The following table contains calculated values of the formation energy, mean nearest-neighbour distance and band gap for 10 crystals that contain oxygen. The calculations were carried out in SIESTA 5.4.2 with LDA.

\begin{tabular}{lrrrr}
\hline
crystal & structure & formation energy (eV/atom) & mean nearest-neighbour distance (Å) & band gap (eV) \\
\hline
Ca2In2O5 & I4/mmm & -2.053 & 2.19 & 0.0 \\
Ge2Sb2O5 & P-3m1 & -1.049 & 2.28 & 0.0 \\
Nb2SnPbO6 & P4/mmm & -2.384 & 2.17 & 0.0 \\
MgHgPd2O4 & C2/m & -1.049 & 1.95 & 0.0 \\
Sr2CdPdO4 & P4/mmm & -1.894 & 2.11 & 0.0 \\
Sr3PbO & Pm-3m & -1.794 & 2.74 & 0.0 \\
Sr2MgCu2Bi2O8 & I4/mmm & -1.999 & 2.13 & 0.0 \\
W2MoO9 & P-3m1 & -2.421 & 1.89 & 0.2 \\
TaAgO3 & R-3c & -2.381 & 2.05 & 1.7 \\
Mg3SnO4 & Cm & -2.610 & 2.01 & 2.1 \\
\hline
\end{tabular}

A higher formation energy tends to go with a smaller band gap in this table. TaAgO3 and Nb2SnPbO6 run against this tendency. Although TaAgO3 has the higher formation energy (−2.381 eV/atom, compared with −2.384 eV/atom for Nb2SnPbO6), its band gap of 1.7 eV is larger than the 0.0 eV of Nb2SnPbO6. For W2MoO9 and TaAgO3, the formation energy is almost equal (−2.421 eV/atom and −2.381 eV/atom), while the band gap is clearly not (0.2 eV and 1.7 eV).